Collected below are the mean nearest-neighbour distance and band gap of 6 crystals of space group P4_2/mnm that contain aluminium, obtained from r2SCAN calculations carried out with the unnamed code. The column for mean atomic mass stands apart from the others, being derived from the formula rather than calculated.

```
crystal,mean nearest-neighbour distance (Å),mean atomic mass (u),band gap (eV)
AlN,1.8634,20.49,4.5
Al2MoO6,1.8876,27.32,1.2
AlP,2.3550,28.98,2.2
V2Al,2.4674,42.96,0.0
AlSb,2.6607,74.37,1.1
AlW2,2.5513,131.55,0.0
```

Broadly speaking, mean atomic mass and band gap move in opposite directions: the crystals whose mean atomic mass is higher mostly show a smaller band gap. A comparison of AlP with Al2MoO6 runs the other way. With 28.98 u against 27.32 u, the mean atomic mass of AlP is higher, while its band gap, 2.2 eV against 1.2 eV, is larger.